Calculated formation energy, volume per atom and net spin moment per atom outside the frozen 4f shells of crystals of space group Amm2

For 7 crystals of space group Amm2, the formation energy, volume per atom and net spin moment per atom outside the frozen 4f shells were calculated with PBE using VASP, and the results are collected in the following table.

```
crystal,formation energy (eV/atom),volume per atom (Å³),"net moment per atom, without frozen 4f (μB)"
HoAlFe,-0.308,17.83,0.527
SmHo2Mn2Si7,-0.528,17.29,0.001
Ho5Co2Ni15Ge8,-0.513,14.72,0.000
Dy2Co2Pt6As,-0.656,17.74,0.302
Pr2Ni8As,-0.389,14.95,0.003
ErAlCo,-0.396,17.13,0.079
Nd2Co2Pt6As,-0.659,18.24,0.303
```

Crystals with a larger net spin moment per atom outside the frozen 4f shells tend to have a larger volume per atom as well, although the relation is not strict. A case that does not fit is that of HoAlFe and Nd2Co2Pt6As. The net spin moment per atom outside the frozen 4f shells is 0.527 μB for HoAlFe and 0.303 μB for Nd2Co2Pt6As, and the volume per atom is 17.83 Å³ and 18.24 Å³, so the crystal with the larger net spin moment per atom outside the frozen 4f shells here has the smaller volume per atom. The values of volume per atom span the interval between Ho5Co2Ni15Ge8, at 14.72 Å³, and Nd2Co2Pt6As, at 18.24 Å³.